### Table of crystals of the CsCl type with lattice parameter a and density

The lattice parameter a and density of 14 crystals of the CsCl type are given below. Each value is a calculated result. The calculations used EAM in LAMMPS.

| crystal | a (Å) | density (g/cm³) |
|---|---|---|
| MgZr | 3.51 | 4.44 |
| ZrTi | 3.43 | 5.73 |
| ZrPt | 3.40 | 12.05 |
| MgAg | 3.40 | 5.58 |
| TaPd | 3.26 | 13.74 |
| AgAu | 3.25 | 14.75 |
| PtMo | 3.17 | 15.24 |
| CuAu | 3.07 | 14.92 |
| FeAg | 3.07 | 9.40 |
| CoAg | 3.05 | 9.75 |
| AlCu | 3.04 | 5.37 |
| FeW | 3.00 | 14.72 |
| NiPd | 2.99 | 10.28 |
| CoPd | 2.97 | 10.50 |

In this table, the density and the lattice parameter a show no clear relation. The largest lattice parameter a belongs to MgZr, with 3.51 Å. The smallest belongs to CoPd, with 2.97 Å.